## Table of point defects in crystals that contain oxygen with computed change in volume per atom and maximum gap near the Fermi level

The table below lists change in volume per atom and maximum gap near the Fermi level for 7 point defects in crystals that contain oxygen, all calculated with PBEsol in VASP 6.6.1.

<table>
<tr><th>crystal</th><th>crystal structure</th><th>defect</th><th>change in volume (%)</th><th>max. gap near the Fermi level (eV)</th></tr>
<tr><td>Mg3CdO4</td><td>P-4m2</td><td>Al-doped, cell of 32 atoms</td><td>-0.5</td><td>1.527</td></tr>
<tr><td>ZnCr2O4</td><td>spinel</td><td>N-doped, cell of 28 atoms</td><td>-0.4</td><td>0.398</td></tr>
<tr><td>AlGaAg2O4</td><td>P-3m1</td><td>Ge-doped, cell of 32 atoms</td><td>1.0</td><td>0.686</td></tr>
<tr><td>NbNO</td><td>P2_1/c</td><td>25% C</td><td>1.1</td><td>0.759</td></tr>
<tr><td>NbPO5</td><td>P4/nmm</td><td>As-doped, cell of 28 atoms</td><td>1.8</td><td>3.263</td></tr>
<tr><td>ScPO4</td><td>I4_1/amd</td><td>As-doped, cell of 36 atoms</td><td>1.9</td><td>4.226</td></tr>
<tr><td>LaAlO3</td><td>Imma</td><td>25% Zn</td><td>3.3</td><td>3.736</td></tr>
</table>

- The largest maximum gap near the Fermi level in the table belongs to As-doped ScPO4 (4.226 eV), the smallest to N-doped ZnCr2O4 (0.398 eV).
- There is a clear tendency in the table for a larger change in volume per atom to come with a larger maximum gap near the Fermi level.
- The tendency does not hold for Ge-doped AlGaAg2O4 and Al-doped Mg3CdO4. The change in volume per atom is 1.0 % for Ge-doped AlGaAg2O4 and -0.5 % for Al-doped Mg3CdO4, while the maximum gap near the Fermi level is 0.686 eV and 1.527 eV respectively, so the maximum gap near the Fermi level of Ge-doped AlGaAg2O4 is smaller.